# A table of band gap and lattice parameter a for crystals of space group P6_3mc that contain copper

For 7 crystals of space group P6_3mc that contain copper we calculated the band gap and lattice parameter a with r2SCAN, using the unnamed code, and the results are collected in the table below.

| crystal | band gap (eV) | a (Å) |
|---|---|---|
| CuCSN | 2.17 | 3.789 |
| CuSeCN | 2.16 | 4.016 |
| CuCNO | 1.71 | 3.209 |
| MnInCu4 | 0.00 | 4.913 |
| CuGeSN | 0.00 | 3.840 |
| CuSiSN | 0.00 | 3.807 |
| CuS | 0.00 | 3.632 |

At one end of the range sits MnInCu4, whose lattice parameter a is 4.913 Å, and at the other end sits CuCNO, with 3.209 Å. We see no clear connection between the band gap and the lattice parameter a among these crystals.